For 8 crystals of space group P-43m, the table reports densities as obtained from calculations with PBE. These calculations were carried out in VASP 6.6.1. The column of mean atomic masses is derived from the formulas, not from the calculations.

| crystal | density (g/cm³) | mean atomic mass (u) |
|---|---|---|
| Mg4S | 1.7 | 25.9 |
| CaAlO4 | 2.2 | 21.8 |
| BeCdS4 | 3.0 | 41.6 |
| Sr4Er | 3.0 | 103.5 |
| Zn4SO3 | 5.0 | 42.7 |
| Ge4Se3 | 5.1 | 75.3 |
| ZnCd3O4 | 6.1 | 58.3 |
| BaPt4I | 7.9 | 174.1 |

Where the density is higher, the mean atomic mass is usually higher as well. A counterexample is found in ZnCd3O4 and Sr4Er. With 6.1 g/cm³ against 3.0 g/cm³, ZnCd3O4 has the higher density. With 58.3 u against 103.5 u, its mean atomic mass is still lower than that of Sr4Er. Sr4Er is less dense than ZnCd3O4 despite its heavier atoms. The explanation lies entirely in atomic volume. The volume per atom is 56.72 Å³ for Sr4Er and 15.78 Å³ for ZnCd3O4. BaPt4I shows the highest density in the table, with 7.9 g/cm³. Mg4S lies at the other end, with 1.7 g/cm³.